For 14 crystals of space group I4mm, the bulk modulus, basal-plane product of resistivity and mean free path and Young's modulus were calculated with PBEsol using the unnamed code, and the results are collected in the table below.

| crystal | bulk modulus (GPa) | basal-plane product of resistivity and mean free path (×10⁻¹⁶ Ω m²) | Young's modulus (GPa) |
|---|---|---|---|
| CaZn3Ga | 64.71 | 9.84 | 72 |
| BaGa3Pt | 72.23 | 10.75 | 82 |
| LaGa3Rh | 95.31 | 9.54 | 83 |
| BaAl2AuGe | 71.08 | 18.05 | 102 |
| AlNiAg | 142.60 | 7.83 | 129 |
| AlCuRu | 189.14 | 6.33 | 180 |
| TiAlRu | 174.96 | 13.59 | 208 |
| TiAlIr | 176.97 | 15.33 | 209 |
| HfWSi | 188.74 | 18.03 | 211 |
| HfTaNbN3 | 310.98 | 4.86 | 345 |
| ZrHfTiN3 | 272.97 | 6.33 | 417 |
| Ti2VCN2 | 300.43 | 6.30 | 503 |
| Ti2NbC2N | 294.79 | 8.73 | 506 |
| TaNbVC3 | 318.82 | 6.84 | 530 |

The basal-plane product of resistivity and mean free path ranges from 4.86 ×10⁻¹⁶ Ω m² for HfTaNbN3 to 18.05 ×10⁻¹⁶ Ω m² for BaAl2AuGe. On the whole, the basal-plane product of resistivity and mean free path is smaller where the bulk modulus is higher. HfWSi and CaZn3Ga go against this tendency. The bulk modulus is higher for HfWSi (188.74 GPa) than for CaZn3Ga (64.71 GPa), whereas the basal-plane product of resistivity and mean free path of HfWSi, 18.03 ×10⁻¹⁶ Ω m², is larger than that of CaZn3Ga, 9.84 ×10⁻¹⁶ Ω m². A similar bulk modulus does not imply a similar basal-plane product of resistivity and mean free path. For AlCuRu and HfWSi the bulk moduli are 189.14 GPa and 188.74 GPa, whereas the basal-plane products of resistivity and mean free path are 6.33 ×10⁻¹⁶ Ω m² and 18.03 ×10⁻¹⁶ Ω m². Bear in mind that these calculations say nothing about whether every crystal here can be synthesised. Some are known only as computed structures.